### Table of minimum direct gap and energy above the bulk for single layers

The table below lists the minimum direct gap and energy above the bulk of 10 single layers, all calculated with PBE+D3(BJ) in GPAW 26.7.0.

| crystal | minimum direct gap (eV) | energy above the bulk (J/m²) |
|---|---|---|
| PtSiTeSe2S | 1.1 | 0.502 |
| SbAsP2 | 0.6 | 0.679 |
| HfTi3N4Cl4 | 0.8 | 0.267 |
| Pt3SeS5 | 1.8 | 0.586 |
| AlBiS3 | 1.9 | 0.341 |
| AgSbBr4 | 1.4 | 0.213 |
| ZrTiSeS5 | 0.6 | 0.419 |
| As4P3Br3 | 0.9 | 0.320 |
| ZrTi3N4Cl4 | 0.9 | 0.265 |
| Re3Se4Cl | 1.3 | 0.438 |

Averaged over the 3 crystals that contain titanium, the minimum direct gap is 0.8 eV. For the remaining crystals it is 1.3 eV. The energy above the bulk and the minimum direct gap do not appear to be related in any systematic way here.